Mean nearest-neighbour distance and minimum direct gap for films with (11-20) faces that contain tellurium

Listed below are 8 films with (11-20) faces that contain tellurium with their mean nearest-neighbour distance and minimum direct gap, all calculated with PBEsol in the unnamed plane-wave code.

```
crystal	crystal structure	film	mean nearest-neighbour distance (Å)	minimum direct gap (eV)
GeSnTe2(11-20)	R3m	6.4 Å	2.7606	0.560
GeSnTeSe(11-20)	R3m	6.3 Å	2.6373	0.588
ZnTe(11-20)	P6_422	9.2 Å	2.5980	0.595
Al2TeC(11-20)	R3m	7.2 Å	2.0876	0.875
Zn2Cd3Te3S2(11-20)	R3m	6.4 Å	2.5133	1.669
MgCdTe2(11-20)	P3m1	11.4 Å	2.7577	1.923
Zn4HgTe2Se3(11-20)	R3m	4.2 Å	2.4474	2.115
Sc6TeO12(11-20)	R-3	9.2 Å	1.9631	3.217
```

Across the table, minimum direct gap mostly falls as mean nearest-neighbour distance increases, so a larger mean nearest-neighbour distance tends to mean a smaller minimum direct gap. For MgCdTe2(11-20) (mean nearest-neighbour distance 2.7577 Å, minimum direct gap 1.923 eV) and ZnTe(11-20) (mean nearest-neighbour distance 2.5980 Å, minimum direct gap 0.595 eV), the tendency fails: the larger mean nearest-neighbour distance belongs to MgCdTe2(11-20), yet its minimum direct gap is larger. For GeSnTe2(11-20) and MgCdTe2(11-20), the mean nearest-neighbour distance hardly differs (2.7606 Å against 2.7577 Å), while the minimum direct gap does (0.560 eV against 1.923 eV). Values of mean nearest-neighbour distance range from 1.9631 Å for Sc6TeO12(11-20) up to 2.7606 Å for GeSnTe2(11-20).